We calculated the maximum shift of a host atom and defect formation energy of 13 point defects in crystals that contain indium with PBEsol, using Quantum ESPRESSO, and list them in the following table.

| crystal | crystal structure | defect | max. shift of a host atom (Å) | defect formation energy (eV) |
|---|---|---|---|---|
| YSc2InN4 | P2/m | In-on-Y antisite, cell of 32 atoms | 0.050 | 3.973 |
| AlIn2PN2 | Cm | In vacancy (site 3 of 4), cell of 35 atoms | 1.115 | 3.910 |
| La3InN | Pm-3m | N vacancy, cell of 39 atoms | 0.122 | 3.721 |
| GaInP2 | R3m | P vacancy (next to 3 Ga and 1 In), cell of 27 atoms | 0.873 | 3.071 |
| InTlN2 | P3m1 | N interstitial, cell of 33 atoms | 0.537 | 3.020 |
| In4AsP3 | Amm2 | P vacancy (site 1 of 2), cell of 31 atoms | 0.737 | 2.258 |
| Ga3InP4 | P-43m | P-on-In antisite, cell of 32 atoms | 0.085 | 2.205 |
| InP | wurtzite | P-on-In antisite, cell of 36 atoms | 0.227 | 1.729 |
| RbIn6Au4 | P-6m2 | Au-on-In antisite (11-fold site), cell of 33 atoms | 0.120 | 0.335 |
| Y2Sc2InN5 | R3m | Sc-on-Y antisite (site 1 of 2), cell of 30 atoms | 0.082 | −0.360 |
| Al2GaInN4 | Pm | Al-on-In antisite, cell of 32 atoms | 0.205 | −3.131 |
| AlGaIn2O6 | Cm | Al-on-In antisite (7-fold site), cell of 30 atoms | 0.254 | −3.268 |
| ScGa2InO6 | P-3m1 | Sc-on-Ga antisite, cell of 30 atoms | 0.091 | −3.798 |

The table shows no clear relation between maximum shift of a host atom and defect formation energy. A mean defect formation energy of −0.984 eV holds for the 5 crystals that contain gallium, compared with 2.323 eV for the remaining ones.

The maximum shift of a host atom of the N vacancy in La3InN (0.122 Å) is close to that of the Au-on-In antisite in RbIn6Au4 (0.120 Å), yet their defect formation energy values differ clearly (3.721 eV and 0.335 eV). The highest defect formation energy in the table belongs to the In-on-Y antisite in YSc2InN4 (3.973 eV), the lowest defect formation energy to the Sc-on-Ga antisite in ScGa2InO6 (−3.798 eV).

Each defect is neutral, and its energy assumes that atoms are exchanged with the pure elements.